Calculated density of states near the Fermi level, distance to the site's neighbours and change in volume per atom of point defects in crystals that contain silicon

For 15 point defects in crystals that contain silicon, the table lists density of states near the Fermi level, distance to the site's neighbours and change in volume per atom as calculated at the PBE level in the unnamed plane-wave code.

\begin{tabular}{lrrrrr}
\hline
crystal & crystal structure & defect & DOS within 0.4 eV of the Fermi level (states/eV per atom) & mean distance to neighbours (Å) & change in volume (\%) \\
\hline
Ti3WSi3Ge & Pm & 8.33\% Al & 0.59 & 2.8029 & 0.21 \\
Ti2TaVSi4 & Pmm2 & Zr-doped, cell of 32 atoms & 0.59 & 2.8801 & 2.31 \\
NbReSi & P-62m & Al-doped, cell of 27 atoms & 0.54 & 2.4822 & 0.58 \\
TiNiSi2 & Pmmm & In-doped, cell of 32 atoms & 0.54 & 2.8066 & 2.80 \\
ZrPt3Si4 & Pm & Ge-doped, cell of 32 atoms & 0.48 & 2.7707 & 0.75 \\
ZrSi2 & Fddd & Ni-doped, cell of 36 atoms & 0.46 & 2.9500 & -0.03 \\
ScZnSi & P-6m2 & 16.7\% Ti & 0.41 & 2.8775 & -2.35 \\
TiSi2 & Fddd & As-doped, +2.4\% biaxial strain in the (001) plane, cell of 36 atoms & 0.35 & 2.7516 & 0.05 \\
MoSiC2 & P3m1 & 11.1\% Nb & 0.33 & 2.1130 & 0.57 \\
NiSi & Pnma & As-doped, cell of 32 atoms & 0.31 & 2.4861 & 1.07 \\
Ni5Pt3Si8 & Pm & 20\% Pd & 0.30 & 2.6465 & 2.61 \\
Pt4Si3Ge & Pm & Cu-doped, cell of 32 atoms & 0.24 & 2.6956 & -0.63 \\
Co3Ni2Si10 & C2/m & 3.33\% Al & 0.24 & 2.3959 & 0.51 \\
NbSi6C7 & R3m & 16.7\% P & 0.21 & 1.8630 & -1.37 \\
Si2GeSnC2 & P3m1 & 25\% Ga & 0.13 & 2.3150 & -0.30 \\
\hline
\end{tabular}

Although the distance to the site's neighbours of Al-doped NbReSi (2.4822 Å) is close to that of As-doped NiSi (2.4861 Å), their values of density of states near the Fermi level, 0.54 states/eV per atom and 0.31 states/eV per atom, are well separated. As a rule, a larger distance to the site's neighbours goes with a higher density of states near the Fermi level in this table, with some exceptions. The tendency does not hold for Ni-doped ZrSi2 and Ti3WSi3Ge with 8.33% Al. Although Ni-doped ZrSi2 has the larger distance to the site's neighbours, 2.9500 Å compared with 2.8029 Å, its density of states near the Fermi level of 0.46 states/eV per atom is lower than the 0.59 states/eV per atom of Ti3WSi3Ge with 8.33% Al. Averaged over the 3 crystals that contain carbon, the density of states near the Fermi level is 0.22 states/eV per atom. For the rest it is 0.42 states/eV per atom.